Density of states near the Fermi level and work function of films that contain nickel

The density of states near the Fermi level and work function given below for 18 films that contain nickel were obtained from LDA calculations performed with SIESTA. Prior to these calculations, the geometries were optimised with PBE.

\begin{tabular}{lrrrr}
\hline
crystal & crystal structure & film & DOS within 0.2 eV of the Fermi level (states/eV per atom) & work function (eV) \\
\hline
Hf2AlNi2(100) & P4/mbm & 7.0 Å & 0.81 & 3.61 \\
NiBi2(001) & C2/m & 16.4 Å & 0.55 & 4.17 \\
Ni2Cu(11-20) & CdI2 type & 5.0 Å & 1.84 & 4.39 \\
Nb3ZnNi(110) & I4mm & 9.3 Å & 0.88 & 4.45 \\
MnNi2Sn(110) & Heusler & 8.6 Å & 0.67 & 4.50 \\
MnFeNi2(110) & P4/mmm & 3.7 Å & 1.01 & 4.53 \\
Al3NiAg2(110) & P4/mmm & 6.3 Å & 0.37 & 4.55 \\
NiSb2(100) & Pnnm & 7.8 Å & 0.60 & 4.55 \\
FeNi(110) & P4/nmm & 5.3 Å & 1.22 & 4.62 \\
Ni2AgAu(010) & C2/m & 5.5 Å & 1.52 & 4.70 \\
Fe2NiNO(110) & I4mm & 7.9 Å & 1.04 & 4.71 \\
Ni2Pd(101) & I4/mmm & 5.2 Å & 2.07 & 4.79 \\
TaNi3(100) & Pmmn & 6.4 Å & 0.46 & 4.84 \\
CoNiSi2As2(11-20) & R3m & 4.1 Å & 0.40 & 4.88 \\
NiPd2IrGe2(001) & P-4m2 & 19.3 Å & 0.48 & 4.93 \\
NiRuSi4(100) & C2/m & 6.3 Å & 0.50 & 5.13 \\
FeNiPt2(110) & P4/mmm & 7.7 Å & 1.40 & 5.26 \\
Ni2Au(100) & C2/m & 19.6 Å & 1.63 & 5.31 \\
\hline
\end{tabular}

Within this set, the work function shows no systematic dependence on the density of states near the Fermi level. Across the table, the work function is largest for Ni2Au(100) (5.31 eV) and smallest for Hf2AlNi2(100) (3.61 eV).